Using the unnamed code with r2SCAN+D3(BJ), we computed the ionisation energy and band gap for a set of 10 films with (11-20) faces, listed in the table that follows.

| crystal | crystal structure | film | ionisation energy (eV) | band gap (eV) |
|---|---|---|---|---|
| ScInN2(11-20) | R-3m | 8.2 Å | 4.012 | 0.307 |
| MgZn2N2(11-20) | P-3m1 | 9.9 Å | 4.543 | 0.813 |
| CdCN2(11-20) | R-3m | 15.9 Å | 5.045 | 2.548 |
| MgGeN2(11-20) | P3m1 | 8.1 Å | 5.046 | 1.185 |
| Al2SbP(11-20) | R3m | 10.3 Å | 5.180 | 0.738 |
| GaHgSbTe(11-20) | R3m | 4.4 Å | 5.226 | 1.407 |
| LiCuS(11-20) | P6_3/mmc | 7.8 Å | 5.613 | 2.546 |
| GaInP2(11-20) | P3m1 | 8.0 Å | 5.634 | 1.954 |
| Y2ScAlO6(11-20) | P-6m2 | 3.5 Å | 6.114 | 4.108 |
| LiTaO3(11-20) | R3c | 5.1 Å | 6.605 | 4.457 |

Crystals with a higher ionisation energy mostly have a larger band gap as well, though the trend is not strict. Compare GaHgSbTe(11-20) with CdCN2(11-20): the ionisation energy is higher for GaHgSbTe(11-20) (5.226 eV against 5.045 eV), while the band gap is smaller (1.407 eV against 2.548 eV). Averaged over the 4 crystals that contain nitrogen, the ionisation energy is 4.662 eV. For the others it is 5.729 eV.